# The mean nearest-neighbour distances of crystals that contain hydrogen

Using PBEsol in VASP, we calculated the mean nearest-neighbour distances of 10 crystals that contain hydrogen, and the results are collected in the table below. Unlike the other columns, the mean atomic mass was not calculated but simply read off the chemical formula.

| crystal | mean nearest-neighbour distance (Å) | mean atomic mass (u) |
|---|---|---|
| NaLi3H4 (Pm-3m) | 2.124 | 6 |
| CaGeH6 (R-3) | 1.753 | 15 |
| Na4H3Cl (Pm-3m) | 2.581 | 16 |
| NaAsH4O5 (P2_1/m) | 1.308 | 17 |
| NaCuH2O2 (Pm) | 1.361 | 20 |
| Ca4H3F5 (P-43m) | 2.341 | 22 |
| MgMoH2O5 (P-1) | 1.536 | 22 |
| Ti4H3F5 (P-43m) | 2.064 | 24 |
| Ag2H2SeO (Pm) | 1.566 | 52 |
| GaInTe2H2 (Pmm2) | 2.265 | 74 |

As far as this table goes, the mean nearest-neighbour distance and the mean atomic mass seem to be unrelated. Although MgMoH2O5 and Ag2H2SeO barely differ in mean nearest-neighbour distance (1.536 Å and 1.566 Å), their mean atomic mass is clearly different (22 u and 52 u).